## Computed density of states near the Fermi level, surface energy and work function for a set of films that contain carbon

The table below summarises the density of states near the Fermi level, surface energy and work function of 9 films that contain carbon. All values were obtained from PBEsol calculations performed in VASP 6.6.1.

```
crystal         crystal structure    film  DOS within 0.2 eV of the Fermi level (states/eV per atom)  surface energy (J/m²)  work function (eV)
Ta2C(001)                    Pbcn  10.7 Å                                                       0.51                   3.89                3.62
TiTaC(11-20)                  R3m   6.2 Å                                                       0.93                   3.46                3.42
ZrV2CN2(11-20)               P3m1   7.6 Å                                                       0.52                   2.42                3.47
VSiC2(11-20)                  R3m   9.3 Å                                                       0.45                   2.32                4.52
HfTa2C3(110)               I4/mmm   4.5 Å                                                       0.36                   2.05                3.30
Nb2CN(11-20)                 P3m1   4.9 Å                                                       0.36                   1.59                3.98
ZrNb2CN2(010)                Immm   4.5 Å                                                       0.48                   1.50                2.98
Zr6CN5(010)                  Cmmm  20.6 Å                                                       0.28                   1.45                2.38
MoCS(010)                  Cmc2_1  20.2 Å                                                       0.41                   1.08                4.85
```

A higher surface energy is, for the most part, accompanied by a higher density of states near the Fermi level. One exception is HfTa2C3(110) relative to ZrNb2CN2(010). The surface energy is 2.05 J/m² for HfTa2C3(110) and 1.50 J/m² for ZrNb2CN2(010), but the density of states near the Fermi level of HfTa2C3(110), 0.36 states/eV per atom, is lower than the 0.48 states/eV per atom of ZrNb2CN2(010). Values of the surface energy range from 1.08 J/m² for MoCS(010) to 3.89 J/m² for Ta2C(001). The 3 crystals that contain tantalum have a mean surface energy of 3.13 J/m², compared with 1.73 J/m² for the remainder.